### Calculated maximum shift of a host atom, defect formation energy and gap between filled and empty levels for point defects in crystals that contain tin

Below are calculated maximum shift of a host atom, defect formation energy and gap between filled and empty levels for 6 point defects in crystals that contain tin. Method: r2SCAN, program: unnamed code.

<table>
<tr><th>crystal</th><th>crystal structure</th><th>defect</th><th>max. shift of a host atom (Å)</th><th>defect formation energy (eV)</th><th>gap between filled and empty levels (eV)</th></tr>
<tr><td>Si2Ge3Sn</td><td>I-4m2</td><td>Sn-on-Si antisite, +1% biaxial strain in the (001) plane, cell of 54 atoms</td><td>0.2</td><td>0.1</td><td>0.38</td></tr>
<tr><td>Si4SnC5</td><td>R3m</td><td>Sn-on-Si antisite (site 3 of 4), cell of 30 atoms</td><td>0.2</td><td>2.4</td><td>1.39</td></tr>
<tr><td>SiGe6Sn5</td><td>P31m</td><td>Ge vacancy (site 1 of 3), cell of 35 atoms</td><td>0.4</td><td>2.2</td><td>0.00</td></tr>
<tr><td>SiSn</td><td>zinc blende</td><td>Sn interstitial, cell of 33 atoms</td><td>1.6</td><td>3.7</td><td>0.19</td></tr>
<tr><td>Ba2GaSnP</td><td>P2_1/m</td><td>Ga vacancy, cell of 29 atoms</td><td>1.9</td><td>1.4</td><td>0.00</td></tr>
<tr><td>Si8Ge3Sn</td><td>Cm</td><td>Si vacancy (site 5 of 8), cell of 23 atoms</td><td>2.1</td><td>2.1</td><td>0.00</td></tr>
</table>

On the whole, maximum shift of a host atom goes down as gap between filled and empty levels goes up: where the gap between filled and empty levels is larger, the maximum shift of a host atom tends to be smaller. The Sn interstitial in SiSn and the Ge vacancy in SiGe6Sn5 go against this. The Sn interstitial in SiSn has the larger gap between filled and empty levels of the two (0.19 eV against 0.00 eV), yet its maximum shift of a host atom is larger: 1.6 Å against 0.4 Å.